## The formation energy, effective hole mass and effective electron mass of crystals of space group P3m1 that contain nitrogen

My calculations with r2SCAN in the unnamed plane-wave code gave the formation energy, effective hole mass and effective electron mass of the 13 crystals of space group P3m1 that contain nitrogen shown in the table. The mean atomic mass in the table is not a result of my calculations. It follows directly from the formula of each crystal.

| crystal | mean atomic mass (u) | formation energy (eV/atom) | hole mass (mₑ) | electron mass (mₑ) |
|---|---|---|---|---|
| CaTiN2 | 28.99 | -1.3491 | 0.713 | 2.255 |
| YGa2In3N6 | 54.74 | -0.2551 | 1.202 | 0.266 |
| AlBN2 | 16.45 | -1.1036 | 0.886 | 0.916 |
| YSc3Al4In4N12 | 39.96 | -1.0224 | 0.727 | 0.580 |
| YGa2BN4 | 36.90 | -0.5473 | 0.758 | 0.237 |
| YAl3In2N6 | 40.29 | -0.8222 | 0.677 | 0.509 |
| Y3ScAl4In4N12 | 43.62 | -0.9486 | 0.726 | 0.540 |
| B2PN | 16.65 | -0.2859 | 0.310 | 0.407 |
| YInAsN | 73.16 | -0.9246 | 0.235 | 0.185 |
| Al4GaIn7N12 | 47.89 | -0.5371 | 0.308 | 0.116 |
| GaInBN3 | 39.56 | -0.1486 | 0.379 | 0.182 |
| ScAl5N6 | 21.99 | -1.6199 | 1.441 | 0.988 |
| Al3Ga2BN6 | 26.27 | -1.0583 | 0.776 | 0.341 |

The formation energy and the effective electron mass mostly move in opposite directions: when the formation energy is higher, the effective electron mass is usually smaller. I noticed at least one case that does not fit. With -0.2859 eV/atom, the formation energy of B2PN is higher than the -0.9246 eV/atom of YInAsN, but the effective electron mass of B2PN is larger, at 0.407 mₑ against 0.185 mₑ. YGa2In3N6 and Al4GaIn7N12 also do not follow the pattern. With -0.2551 eV/atom, YGa2In3N6 has the higher formation energy of the two (Al4GaIn7N12 has -0.5371 eV/atom), but its effective electron mass is larger: 0.266 mₑ for YGa2In3N6 and 0.116 mₑ for Al4GaIn7N12.